# The ionisation energy, electron affinity and minimum direct gap of films that contain yttrium

The table below lists the ionisation energy, electron affinity and minimum direct gap of 11 films that contain yttrium, all calculated with PBEsol in GPAW.

| crystal | crystal structure | film | ionisation energy (eV) | electron affinity (eV) | minimum direct gap (eV) |
|---|---|---|---|---|---|
| LiYSi(10-10) | P-62m | 6.0 Å | 3.068 | 2.77 | 0.39 |
| YScAlN3(11-20) | P3m1 | 8.0 Å | 3.211 | 2.52 | 0.94 |
| YScInN3(110) | I4mm | 7.0 Å | 3.747 | 2.85 | 0.90 |
| Y2AlInN4(11-20) | P3m1 | 9.0 Å | 3.777 | 2.69 | 1.10 |
| YSc4N5(100) | C2/m | 9.3 Å | 3.818 | 3.21 | 0.64 |
| YAuSn(110) | half-Heusler | 4.7 Å | 3.908 | 3.53 | 0.39 |
| Y2O3(0001) | R-3c | 7.5 Å | 4.213 | 1.34 | 3.14 |
| CsYHgSe3(110) | Cmcm | 12.2 Å | 5.246 | 3.27 | 1.98 |
| YNbSN2(11-20) | P-6m2 | 7.3 Å | 5.506 | 4.82 | 0.72 |
| Y2Si2O7(010) | P2_1/c | 5.4 Å | 6.286 | 2.52 | 3.78 |
| YPO4(100) | – | 10 Å, O at the surface | 7.296 | 2.30 | 5.17 |

- Of all the entries, Y2O3(0001) shows the smallest electron affinity and YNbSN2(11-20) the largest, with values of 1.34 eV and 4.82 eV respectively.
- In general, the minimum direct gap is smaller where the electron affinity is larger, with some exceptions.
- Not every pair follows this rule. With 3.27 eV against 2.77 eV, CsYHgSe3(110) has a larger electron affinity than LiYSi(10-10), but its minimum direct gap is larger: 1.98 eV compared with 0.39 eV.